### Results for crystals that contain tantalum: formation energy and mean nearest-neighbour distance

For 11 crystals that contain tantalum we calculated the formation energy and mean nearest-neighbour distance with PBEsol in SIESTA 5.4.2, and the results are in the table below. Keep in mind that the mean atomic mass is worked out from the formula alone.

```
crystal             formation energy (eV/atom)  mean atomic mass (u)  mean nearest-neighbour distance (Å)
Ta3AgPtW3 (Pmmm)                         0.055                174.66                                2.762
TaV2W3 (Cmmm)                           -0.055                139.06                                2.633
TaNbN2 (P-6)                            -1.568                 75.47                                2.073
Ba2HfTaO6 (Fm-3m)                       -3.440                 73.01                                2.206
TaNb2C3 (Cmmm)                          -0.698                 67.13                                2.218
TiTaAl4Ni2 (Pmm2)                       -0.314                 56.77                                2.543
TaVS5 (P2/m)                            -0.693                 56.03                                2.281
TaAlSn2O6 (P4/mmm)                      -2.275                 54.13                                2.069
Ta2AlRhO8 (Imm2)                        -2.630                 51.65                                1.935
TaAlO4 (I4_1/a)                         -3.033                 45.32                                1.830
TaVO5 (Cmmm)                            -2.463                 44.56                                1.829
```

There is a rough trend that the mean nearest-neighbour distance is larger where the formation energy is higher. TaVO5 and Ba2HfTaO6 do not follow this. The formation energy of TaVO5 is higher (-2.463 eV/atom versus -3.440 eV/atom), but its mean nearest-neighbour distance of 1.829 Å is smaller than the 2.206 Å of Ba2HfTaO6. Ta3AgPtW3 comes out with the largest mean nearest-neighbour distance, at 2.762 Å, while TaVO5 has the smallest mean nearest-neighbour distance, at 1.829 Å.